## Computed values of transverse speed of sound and elastic constant C33 for crystals of space group P6/mmm

Listed in the table are the transverse speed of sound and elastic constant C33 of 9 crystals of space group P6/mmm, computed with SevenNet-0 using the SevenNet 0.13.0 code.

\begin{tabular}{lrr}
\hline
crystal & transverse speed of sound (km/s) & C33 (GPa) \\
\hline
FeB2 & 1.48 & 229.08 \\
ThCo2H2 & 1.51 & 182.00 \\
CdFe & 1.69 & 126.66 \\
ThCu2H2 & 1.84 & 159.04 \\
YbPd5 & 1.98 & 242.64 \\
MoB2 & 2.39 & 421.89 \\
TaB2 & 2.82 & 434.08 \\
NbFe6Si6 & 2.95 & 366.25 \\
TiB2 & 5.56 & 382.33 \\
\hline
\end{tabular}

- Of all the crystals in the table, TiB2 has the highest transverse speed of sound, at 5.56 km/s, and FeB2 the lowest transverse speed of sound, at 1.48 km/s.
- The elastic constant C33 follows the transverse speed of sound fairly well here. In most pairs of crystals, the one with the higher transverse speed of sound also has the higher elastic constant C33.
- Look at CdFe and FeB2 to see that the rule is not strict: CdFe has a higher transverse speed of sound (1.69 km/s against 1.48 km/s), but a lower elastic constant C33 (126.66 GPa against 229.08 GPa).
- Comparing NbFe6Si6 with MoB2 gives another counterexample. The transverse speed of sound of NbFe6Si6, at 2.95 km/s, is higher than the 2.39 km/s of MoB2, whereas its elastic constant C33, at 366.25 GPa, is lower than the 421.89 GPa found for MoB2.